Table of bulk modulus and elastic constant C33 for crystals that contain beryllium

This table collects calculated bulk modulus and elastic constant C33 for 11 crystals that contain beryllium, obtained with PBEsol in VASP 6.6.1. Whether all of these crystals can be made is not shown by the calculations. Some exist only on paper.

\begin{tabular}{lrrr}
\hline
crystal & structure & bulk modulus (GPa) & C33 (GPa) \\
\hline
BeCd2Te2S & I-4m2 & 53 & 77 \\
La2Be3As4 & P-6m2 & 63 & 102 \\
CsBe4P3 & P4/mmm & 57 & 90 \\
MgZn2BeTe4 & P3m1 & 48 & 100 \\
Zn2BeSe3 & I-4m2 & 69 & 102 \\
Zn3BeSeS3 & R3m & 79 & 157 \\
Be2SiSnSb4 & I-4 & 56 & 90 \\
BeAg2SnSe4 & I-42m & 59 & 87 \\
LaYBe3As4 & P-6m2 & 65 & 105 \\
BeCuS2 & P-4m2 & 94 & 156 \\
BeGeN2 & I-42d & 202 & 344 \\
\hline
\end{tabular}

The highest bulk modulus in the table belongs to BeGeN2, at 202 GPa, and the lowest to MgZn2BeTe4, at 48 GPa. The bulk modulus and the elastic constant C33 tend to rise together across the table. The tendency does not hold for BeAg2SnSe4 and MgZn2BeTe4. Although BeAg2SnSe4 has a higher bulk modulus, 59 GPa against 48 GPa, its elastic constant C33 of 87 GPa is lower than the 100 GPa of MgZn2BeTe4.